Screening results: density and volume per atom for crystals of three elements

Using VASP 6.6.1 with PBE, we computed the density and volume per atom for a set of 7 crystals of three elements, listed in the table that follows. One column, the mean atomic mass, is simply worked out from the formula rather than calculated.

| crystal | structure | density (g/cm³) | mean atomic mass (u) | volume per atom (Å³) |
|---|---|---|---|---|
| Cs2NbSi6 | R-3 | 3.1 | 58.58 | 31.8 |
| CsHgS | P4/mmm | 4.2 | 121.85 | 47.9 |
| ZnBe5Se6 | P3m1 | 4.4 | 48.69 | 18.4 |
| CeGa3B | I4mm | 7.2 | 72.02 | 16.7 |
| Ti3TaGe8 | C222 | 7.7 | 75.47 | 16.2 |
| NbBiF | Pmmm | 7.9 | 106.96 | 22.6 |
| TaNiN2 | R-3m | 9.0 | 66.91 | 12.3 |

CsHgS stands out with the largest volume per atom in the table (47.9 Å³), and TaNiN2 has the smallest volume per atom (12.3 Å³). There is a general tendency for a larger volume per atom to come with a lower density, with some exceptions. Compare NbBiF with CeGa3B: the volume per atom is larger for NbBiF (22.6 Å³ against 16.7 Å³), while the density is higher (7.9 g/cm³ against 7.2 g/cm³). For NbBiF the volume per atom is larger than for CeGa3B, yet the density is higher. Heavier atoms explain this: 106.96 u on average for NbBiF against 72.02 u for CeGa3B.

Since PBE usually gives slightly larger volumes than measured, the densities it gives are slightly too low.